# Table of volume per atom, minimum direct gap and maximum zone-centre phonon frequency without LO shift for crystals of space group Imm2

This table holds calculated volume per atom, minimum direct gap and maximum zone-centre phonon frequency without LO shift for 16 crystals of space group Imm2. I ran the calculations in VASP at the PBE level.

| crystal | volume per atom (Å³) | minimum direct gap (eV) | max. phonon at Γ, no LO shift (cm⁻¹) |
|---|---|---|---|
| B3PN2 | 7.78 | 0.72 | 984.41 |
| BeCd2Se2S | 23.73 | 1.07 | 467.01 |
| Cs2SnI4Br2 | 46.03 | 0.51 | 176.50 |
| Mg3ZnO4 | 11.46 | 2.71 | 541.37 |
| Cd3Se2S | 28.52 | 0.62 | 253.17 |
| Zn2CdHg2S5 | 23.85 | 0.55 | 301.02 |
| LaLuAl2O6 | 10.68 | 4.50 | 721.20 |
| MgZn4Te4Se | 29.21 | 1.16 | 291.24 |
| AlGa2P2N | 17.13 | 0.38 | 496.77 |
| Al4GaAs2P3 | 21.90 | 1.47 | 425.87 |
| Al2GaSb3 | 30.18 | 0.70 | 304.91 |
| ZnCd2SeS2 | 25.18 | 0.89 | 281.72 |
| Al5P4N | 18.35 | 0.61 | 634.17 |
| In2S3 | 27.91 | 0.87 | 339.85 |
| Ga3As2P | 22.72 | 0.58 | 339.05 |
| Zn2CdS3 | 21.98 | 1.54 | 309.55 |

The maximum zone-centre phonon frequency without LO shift ranges from 176.50 cm⁻¹ for Cs2SnI4Br2 to 984.41 cm⁻¹ for B3PN2. I find that a higher maximum zone-centre phonon frequency without LO shift usually goes with a smaller volume per atom here. I note Al2GaSb3 and ZnCd2SeS2 as one departure from the rule. The maximum zone-centre phonon frequency without LO shift of Al2GaSb3 (304.91 cm⁻¹) is higher than that of ZnCd2SeS2 (281.72 cm⁻¹), and still its volume per atom, 30.18 Å³, is larger than 25.18 Å³. Compared with Zn2CdS3, BeCd2Se2S is also out of line. Its maximum zone-centre phonon frequency without LO shift is higher (467.01 cm⁻¹ against 309.55 cm⁻¹), whereas its volume per atom is larger (23.73 Å³ against 21.98 Å³). I split the table into the 3 crystals that contain nitrogen and the others. The mean maximum zone-centre phonon frequency without LO shift is 705.12 cm⁻¹ for the first group and 365.57 cm⁻¹ for the second.